Listed below are 12 crystals that contain lutetium with their Debye temperature, formation energy and longitudinal speed of sound, as calculated with PBE in the unnamed code.

| crystal | elastic Debye temperature (K) | formation energy (eV/atom) | longitudinal speed of sound (km/s) |
|---|---|---|---|
| Lu2AlGaO6 (R3) | 457 | -2.8971 | 5.5 |
| Lu2Si3N4O3 (P-42_1m) | 548 | -2.0024 | 6.6 |
| LuSc3Au4Sn4 (P-43m) | 251 | -0.7725 | 4.0 |
| Lu3PbS4 (Pm-3m) | 253 | -1.3496 | 4.0 |
| LuYSe2F2 (R-3m) | 272 | -2.8232 | 4.2 |
| LuAuSn (half-Heusler) | 221 | -0.7875 | 3.6 |
| LuScSi2O7 (C2) | 543 | -3.1680 | 7.1 |
| Lu3InS4 (Pm-3m) | 247 | -1.4325 | 4.0 |
| LuAl3O6 (R3) | 635 | -3.0349 | 7.4 |
| Lu3ScAu4Sn4 (P-43m) | 229 | -0.7801 | 3.7 |
| Lu2ScAlO6 (P-6m2) | 479 | -3.3387 | 6.2 |
| LuAlGa2O6 (R3) | 508 | -2.4645 | 6.3 |

The crystals with the higher longitudinal speed of sound generally had the lower formation energy. The tendency did not hold for Lu2Si3N4O3 and Lu2AlGaO6. With a higher longitudinal speed of sound (6.6 km/s against 5.5 km/s), Lu2Si3N4O3 nevertheless had the higher formation energy of the two (-2.0024 eV/atom against -2.8971 eV/atom). The highest formation energy was calculated for LuSc3Au4Sn4, at -0.7725 eV/atom, and the lowest formation energy for Lu2ScAlO6, at -3.3387 eV/atom.